**Maximum zone-centre phonon frequency without LO shift and longitudinal speed of sound of crystals that contain molybdenum**

The maximum zone-centre phonon frequency without LO shift and longitudinal speed of sound of 8 crystals that contain molybdenum were calculated with SevenNet-0. The program was SevenNet. The results are in the table.

| crystal | structure | max. phonon at Γ, no LO shift (cm⁻¹) | longitudinal speed of sound (km/s) |
|---|---|---|---|
| ZrHfMoN3 | P3m1 | 481.46 | 4.796 |
| TiNbAlMo | F-43m | 228.33 | 5.135 |
| NbRh6Mo | P-6m2 | 188.63 | 5.300 |
| NbNi6Mo | P-6m2 | 258.69 | 5.540 |
| Mn2Mo | P6_3/mmc | 296.46 | 5.586 |
| WMoN2 | Pmm2 | 507.74 | 6.087 |
| NbMoN2 | Pmm2 | 507.48 | 7.201 |
| CrMoB2 | I4_1md | 646.37 | 7.437 |

As a rule, the maximum zone-centre phonon frequency without LO shift is higher in the crystals whose longitudinal speed of sound is higher. The rule is not strict. NbRh6Mo has a higher longitudinal speed of sound than ZrHfMoN3 (5.300 km/s against 4.796 km/s). Yet its maximum zone-centre phonon frequency without LO shift is lower: 188.63 cm⁻¹ against 481.46 cm⁻¹. Split the table in two. The 4 crystals that contain niobium have a mean maximum zone-centre phonon frequency without LO shift of 295.78 cm⁻¹. The rest have 483.01 cm⁻¹. CrMoB2 has the highest maximum zone-centre phonon frequency without LO shift in the table, 646.37 cm⁻¹. The lowest maximum zone-centre phonon frequency without LO shift belongs to NbRh6Mo, with 188.63 cm⁻¹.